Calculated effective hole mass and band gap of crystals that contain molybdenum

The table below lists the effective hole mass and band gap of 7 crystals that contain molybdenum, which I calculated with LDA in PySCF 2.15.1. These values rest on structures that had already been relaxed, using PBE+D3(BJ) rather than the present method.

| crystal | structure | hole mass (mₑ) | band gap (eV) |
|---|---|---|---|
| W2Mo2TeSe7 | P3m1 | 1.058 | 0.457 |
| Mo4Se3S5 | P3m1 | 0.902 | 0.481 |
| WMoTe4 | Cm | 1.215 | 0.697 |
| MoSe2 | P6_3/mmc | 0.844 | 0.700 |
| WMo3S8 | Pmm2 | 0.680 | 0.733 |
| W2Mo2SeS7 | Pm | 0.681 | 0.785 |
| WMo3TeS7 | P3m1 | 1.028 | 0.352 |

Where the effective hole mass is larger, the band gap is mostly smaller. Compare WMoTe4 and WMo3TeS7. The effective hole mass is 1.215 mₑ for WMoTe4 and 1.028 mₑ for WMo3TeS7, the band gap 0.697 eV and 0.352 eV. Here the crystal with the larger effective hole mass has the larger band gap, contrary to the trend.